Table entries give the elastic constant C12, maximum zone-centre phonon frequency without LO shift, elastic constant C13 and elastic constant C33 for 16 crystals that contain mercury. These values come from PET-OMat-S+D3(BJ) calculations carried out in UPET 0.3.1.

| crystal | structure | C12 (GPa) | max. phonon at Γ, no LO shift (cm⁻¹) | C13 (GPa) | C33 (GPa) |
|---|---|---|---|---|---|
| Be3HgSeS3 | P3m1 | 47.53 | 652 | 44.02 | 194 |
| Zn3HgS4 | P3m1 | 52.24 | 345 | 47.18 | 135 |
| Zn2HgS3 | R3m | 50.32 | 338 | 46.69 | 130 |
| Zn3HgSeS3 | R3m | 50.75 | 301 | 41.55 | 117 |
| Zn3HgSe4 | P3m1 | 44.08 | 234 | 37.59 | 110 |
| Zn3HgTe4 | P3m1 | 35.35 | 193 | 28.03 | 89 |
| Zn2HgTe3 | P3m1 | 30.66 | 186 | 29.01 | 82 |
| ZnCdHgTe3 | P3m1 | 33.78 | 184 | 27.36 | 75 |
| ZnHg2Se3 | I-4m2 | 29.30 | 199 | 46.34 | 66 |
| Zn2HgTe2Se | I-4m2 | 24.94 | 192 | 40.74 | 66 |
| Hg2BrN | R3m | 52.81 | 434 | 13.50 | 57 |
| Hg5Te4Se | I-4 | 29.72 | 156 | 34.87 | 50 |
| CdHgAsBr | R3m | 41.96 | 206 | 16.64 | 49 |
| HgPbI4 | P3m1 | 20.24 | 129 | 8.75 | 20 |
| ZnHgI4 | P-4m2 | 3.18 | 196 | 10.25 | 16 |
| HgICl | P-4m2 | 9.52 | 208 | 13.86 | 15 |

A higher elastic constant C33 usually goes together with a higher elastic constant C13 in this table. The tendency does not hold for Zn3HgSe4 and ZnHg2Se3: Zn3HgSe4 has the higher elastic constant C33, 110 GPa against 66 GPa, but a lower elastic constant C13, 37.59 GPa against 46.34 GPa. Among the 3 entries that contain iodine, the mean elastic constant C13 is 10.95 GPa. Among the other entries, it is 34.89 GPa.

Whether each of these crystals can actually be made is not shown by such calculations. Some are known only on paper.